Table of minimum direct gaps for crystals that contain tin

For 11 crystals that contain tin I calculated the minimum direct gaps with PBE+D3(BJ) in CP2K 2026.2. The results are in the table that follows. I did not relax the structures in this step. They had been relaxed with PBEsol beforehand. Mean atomic masses are taken from the formulas, not from the calculations.

```
crystal     structure  minimum direct gap (eV)  mean atomic mass (u)
GeSnO4        P-42_1m                     0.96                  42.6
Ge2SnO6          C2/c                     2.16                  40.0
Si2SnO6          C222                     3.44                  30.1
Si2Ge3SnN8         Pm                     2.36                  36.1
SnSiO4            I-4                     3.61                  35.1
MgZnSnO4         Imma                     1.47                  38.9
Si6GeSnO16         C2                     3.99                  25.7
GeSnO4           Cmmm                     0.83                  42.6
Si3SnO8          P2/m                     2.87                  27.6
Si2GeSn3N8         Pm                     1.46                  42.6
Zn4SiSnO8         I-4                     1.93                  38.3
```

The minimum direct gap ranges from 0.83 eV for GeSnO4 (Cmmm) to 3.99 eV for Si6GeSnO16. I see a tendency for the minimum direct gap to run against the mean atomic mass: where the mean atomic mass is higher, the minimum direct gap is mostly smaller. An example against the trend: SnSiO4 has a higher mean atomic mass than Si3SnO8, 35.1 u compared with 27.6 u, and still a larger minimum direct gap, 3.61 eV compared with 2.87 eV. Averaged over the 7 crystals that contain silicon, the minimum direct gap is 2.81 eV, against 1.35 eV for the rest.